Here we compare 14 elemental crystals by their density and Drude plasma energy. The values are not measured but calculated, with PBE+D3(BJ) in VASP 6.6.1.

```
crystal  structure  density (g/cm³)  Drude plasma energy (eV)
K              bcc             0.94                     4.283
Ca             fcc             1.66                     4.027
Al             fcc             2.84                    12.364
As            Cmce             5.73                     1.844
Sn        I4_1/amd             7.26                     9.127
In             fcc             7.28                    10.538
Sn             fcc             7.35                    11.111
Sn             hcp             7.43                    10.294
Sn             bcc             7.52                    11.618
Ag             fcc            10.63                     9.203
Tl             hcp            11.47                     7.513
Tl             bcc            11.52                     8.445
Tl             fcc            11.58                     8.944
Au             fcc            18.97                     8.924
```

- The highest Drude plasma energy in the table belongs to Al, at 12.364 eV, and the lowest to As, at 1.844 eV.
- In this table, Drude plasma energy and density show no clear relation to each other.
- Although Tl (fcc) and Au are almost alike in Drude plasma energy (8.944 eV against 8.924 eV), they are clearly apart in density, with 11.58 g/cm³ and 18.97 g/cm³.
- Dividing the table into the 4 crystals that contain tin and those that do not gives mean Drude plasma energy values of 10.538 eV and 7.609 eV respectively.